Distance to the site's neighbours and density of states near the Fermi level of point defects in crystals that contain platinum

The distance to the site's neighbours and density of states near the Fermi level given here for 15 point defects in crystals that contain platinum were calculated, with PBEsol as the method and the unnamed code as the code.

```
crystal     crystal structure                      defect  mean distance to neighbours (Å)  DOS within 0.4 eV of the Fermi level (states/eV per atom)
Pd2PtIrSi4                 Pm                    12.5% Cd                            2.740                                                      0.243
PtSi                     Pnma  Cu-doped, cell of 32 atoms                            2.617                                                      0.256
NbPt2Si3               Pmc2_1  Hf-doped, cell of 24 atoms                            2.760                                                      0.332
Pt2PbO4                   P-1                     6.25% N                            1.939                                                      0.333
Sr2Cd5Pt5                Amm2                      25% Ba                            3.543                                                      0.409
MgPt5P                 P4/mmm  As-doped, cell of 28 atoms                            2.478                                                      0.422
Pt2Bi3               P6_3/mmc                    4.17% Pb                            2.868                                                      0.500
PaPt3                P6_3/mmc  Hf-doped, cell of 24 atoms                            2.877                                                      0.503
AlPt3              Cu3Au type  Ge-doped, cell of 32 atoms                            2.761                                                      0.554
TiPt3                P6_3/mmc                    8.33% Au                            2.777                                                      0.610
Cu6PtIr3                P-6m2                      25% Pb                            2.777                                                      0.772
MnPt3              Cu3Au type                      25% Co                            2.721                                                      1.001
AuPt7                   Fm-3m  Pb-doped, cell of 32 atoms                            2.836                                                      1.157
Co2NiPt                  Pmmm                    12.5% Zn                            2.574                                                      1.161
Ni5Pd2Pt               P4/mmm                    12.5% Fe                            2.529                                                      1.395
```

For these crystals, knowing the density of states near the Fermi level tells you little about the distance to the site's neighbours. At the top of the range in distance to the site's neighbours sits Sr2Cd5Pt5 with 25% Ba with 3.543 Å, and at the bottom Pt2PbO4 with 6.25% N with 1.939 Å. Compare Hf-doped NbPt2Si3 (density of states near the Fermi level 0.332 states/eV per atom, distance to the site's neighbours 2.760 Å) with Pt2PbO4 with 6.25% N (density of states near the Fermi level 0.333 states/eV per atom, distance to the site's neighbours 1.939 Å): close in the first, clearly apart in the second.